**Layer spacing and band gap for a set of sheets that contain selenium**

In this example we computed the layer spacing and band gap of 15 sheets that contain selenium. Every calculation used r2SCAN+D3(BJ) and was run in VASP.

```
crystal                                 form  layer spacing (Å)  band gap (eV)
NbTeSe                  parallel, Se over Nb             6.6582           0.00
SnSe2                               3 layers             6.2430           1.01
ScInSe3                             3 layers             9.7746           0.00
GeSnSe3S                            2 layers             6.0994           0.39
Ga6TeSe5                            2 layers             8.1527           1.83
Ga2In2SeS3                          2 layers             8.0892           1.95
Ga4SeS3                             3 layers             7.8171           2.12
CuSe                                2 layers             5.4418           0.00
TiSe2       turned 180°, Se over a deeper Se             6.1815           0.00
BiSbSe3                             2 layers             9.7251           0.64
ReMo2Se3S3                          2 layers             6.3016           0.00
NbSe2                               4 layers             6.3660           0.00
Pt4SeS7                             2 layers             5.1998           1.09
Sb2Se3                              3 layers             9.6571           0.38
Pt4Se7S                             2 layers             5.3948           0.70
```

The largest layer spacing in the table belonged to ScInSe3, with 9.7746 Å, and the smallest to Pt4SeS7, with 5.1998 Å. Sorting the crystals by layer spacing did not put the band gap in any clear order. With a layer spacing of 6.2430 Å, SnSe2 was almost level with NbSe2 at 6.3660 Å. The band gap, however, was 1.01 eV for SnSe2 and 0.00 eV for NbSe2.